The density, mean nearest-neighbour distance and formation energy of crystals that contain arsenic

Here are 15 crystals that contain arsenic with their density, mean nearest-neighbour distance and formation energy. None of these numbers were measured. They come from PBE calculations run in the unnamed plane-wave code.

```
crystal	density (g/cm³)	mean nearest-neighbour distance (Å)	formation energy (eV/atom)
Ta4Sb3AsO16 (P2)	7.006	1.945	-2.194
LaAs (NiAs type)	5.786	3.135	-1.365
PtAs2 (Pa-3)	10.305	2.474	-0.515
BaSrAg4As4 (I4_1/amd)	6.795	2.838	-0.478
K4ZnAs2 (R-3m)	2.350	2.940	-0.463
Ga2AsP (C2)	4.583	2.417	-0.385
Mg5CdAs4 (P-42m)	3.628	2.686	-0.378
Al6AsP5 (Cm)	2.469	2.343	-0.325
Ga4InAs5 (R3m)	5.129	2.501	-0.309
AlGa3In2As6 (P3m1)	4.944	2.520	-0.298
InTl3CdAs4Se (R3m)	6.483	2.707	-0.083
Ga2In3As3N2 (Cm)	5.818	2.238	-0.033
Cd3As2 (Pn-3m)	5.996	2.798	0.060
Sn6As3P (R-3m)	5.200	2.879	0.172
Mn3SnAs (R-3m)	6.414	2.453	0.290
```

Mn3SnAs has the highest formation energy in the table, at 0.290 eV/atom. Ta4Sb3AsO16 has the lowest, at −2.194 eV/atom. In this set, the density does not track the formation energy. The two seem unrelated.